Below, 7 lead-doped crystals with their substitution energy, distance to the site's neighbours and density of states near the Fermi level, each value calculated at the LDA level in CP2K.

```
crystal     crystal structure                      defect  substitution energy (eV)  mean distance to neighbours (Å)  DOS within 0.4 eV of the Fermi level (states/eV per atom)
GaInSbP                  P3m1  Pb-doped, cell of 36 atoms                      0.84                             2.72                                                        0.2
SiSn                     P3m1  Pb-doped, cell of 24 atoms                      0.39                             2.73                                                        0.1
AlGaBiAs                  R3m  Pb-doped, cell of 28 atoms                      1.26                             2.82                                                        0.1
CaAl2             cubic Laves  Pb-doped, cell of 48 atoms                      0.11                             2.90                                                        0.5
Ga2InBi2Sb               P3m1  Pb-doped, cell of 24 atoms                      0.56                             2.93                                                        0.1
InTe                rock salt  Pb-doped, cell of 32 atoms                      0.10                             3.11                                                        0.4
In4Te3                   R-3m  Pb-doped, cell of 28 atoms                     -0.05                             3.15                                                        0.4
```

Of all entries, Pb-doped In4Te3 has the largest distance to the site's neighbours, at 3.15 Å. Pb-doped GaInSbP has the smallest, at 2.72 Å. In most cases, the crystal with the higher substitution energy has the smaller distance to the site's neighbours. Pb-doped AlGaBiAs and Pb-doped GaInSbP do not fit the tendency. The substitution energy of Pb-doped AlGaBiAs is higher (1.26 eV against 0.84 eV), while its distance to the site's neighbours is larger (2.82 Å against 2.72 Å). For the 4 entries that contain indium, the average distance to the site's neighbours comes to 2.98 Å, and for the remainder to 2.82 Å. Only neutral defects are considered, and their energies take the pure elements as the source and sink of atoms.